Crystals of space group P4/mmm, computed volume per atom and Fermi velocity

This entry records calculated volume per atom and Fermi velocity for 13 crystals of space group P4/mmm. All values were obtained with LDA as implemented in GPAW.

| crystal | volume per atom (Å³) | mean Fermi velocity (×10⁵ m/s) |
|---|---|---|
| Ga2IrRu | 13.25 | 6.291 |
| ZrHfGe2 | 19.07 | 4.261 |
| ZnNi | 11.01 | 7.555 |
| MnIr | 12.08 | 4.553 |
| NiW | 12.61 | 4.393 |
| SrCuO2 | 12.54 | 6.820 |
| AgSe3 | 20.74 | 11.108 |
| HfTaCN | 10.95 | 9.197 |
| GaCuSe2 | 17.33 | 7.847 |
| AuPt | 15.78 | 4.948 |
| NbV3 | 13.74 | 3.565 |
| Hg2TeSe | 24.28 | 7.308 |
| Cu2RuMo | 12.60 | 3.686 |

Hg2TeSe shows the largest volume per atom, 24.28 Å³, whereas HfTaCN shows the smallest, 10.95 Å³. No clear relation between the Fermi velocity and the volume per atom is apparent in this table. The mean volume per atom is 20.78 Å³ among the 3 crystals that contain selenium and 13.36 Å³ among those that do not.